This brief covers 14 crystals of space group Amm2. Their formation energy and mean nearest-neighbour distance, as listed in the table, were calculated with MACE-MPA-0 in MACE 0.3.16.

```
crystal     formation energy (eV/atom)  mean nearest-neighbour distance (Å)
Li5PS4Cl2                      -1.2490                               2.2457
FeCo                           -0.0045                               2.4527
Zn3Ni10Si3                     -0.3655                               2.3624
K4Sb2O5                        -1.5751                               2.2527
CaNb2PbO6                      -2.4569                               2.1452
InAuSn                         -0.1992                               2.9045
Ga3AlAs4                       -0.3866                               2.4796
Pt3Ge3BC                        0.3422                               2.1898
TaW                            -0.0755                               2.7602
AlGaIn6Se8                     -0.5377                               2.6498
BaCaZrNbO6                     -3.0925                               2.1633
Sn7C                            0.3570                               2.5376
Ca2ZrSnO6                      -2.7806                               2.0772
K2TaNbO6                       -2.7064                               2.1253
```

The formation energy ranges from -3.0925 eV/atom for BaCaZrNbO6 to 0.3570 eV/atom for Sn7C. Crystals with a larger mean nearest-neighbour distance tend to have a higher formation energy as well. The tendency does not hold for AlGaIn6Se8 compared with Pt3Ge3BC. Although the mean nearest-neighbour distance of AlGaIn6Se8 is larger, 2.6498 Å as opposed to 2.1898 Å, its formation energy of -0.5377 eV/atom is lower than the 0.3422 eV/atom of Pt3Ge3BC. A further exception concerns InAuSn and Sn7C. InAuSn has the larger mean nearest-neighbour distance (2.9045 Å against 2.5376 Å), yet its formation energy (-0.1992 eV/atom) is lower than that of Sn7C (0.3570 eV/atom). With mean nearest-neighbour distance values of 2.1898 Å and 2.1633 Å, Pt3Ge3BC and BaCaZrNbO6 are close in this respect. Their formation energy, however, is 0.3422 eV/atom and -3.0925 eV/atom respectively.